# Elemental crystals and their product of resistivity and mean free path, volume per atom and Drude plasma energy

The table below lists the product of resistivity and mean free path, volume per atom and Drude plasma energy of 7 elemental crystals, calculated with SCAN in VASP.

| crystal | structure | resistivity × mean free path (×10⁻¹⁶ Ω m²) | volume per atom (Å³) | Drude plasma energy (eV) |
|---|---|---|---|---|
| Pb | fcc | 8.23 | 30.88 | 9.4 |
| V | bcc | 3.41 | 13.16 | 8.4 |
| Fe | hcp | 4.16 | 9.73 | 7.0 |
| Nb | bcc | 3.97 | 18.18 | 9.2 |
| Mo | bcc | 6.19 | 15.60 | 8.8 |
| Ta | bcc | 4.05 | 17.51 | 9.4 |
| Cr | bcc | 5.97 | 11.08 | 7.4 |

In general, a larger volume per atom goes with a higher Drude plasma energy in this table, though not in every case. This does not hold for Nb and Ta. The volume per atom of Nb is larger (18.18 Å³ against 17.51 Å³), while its Drude plasma energy is lower (9.2 eV against 9.4 eV).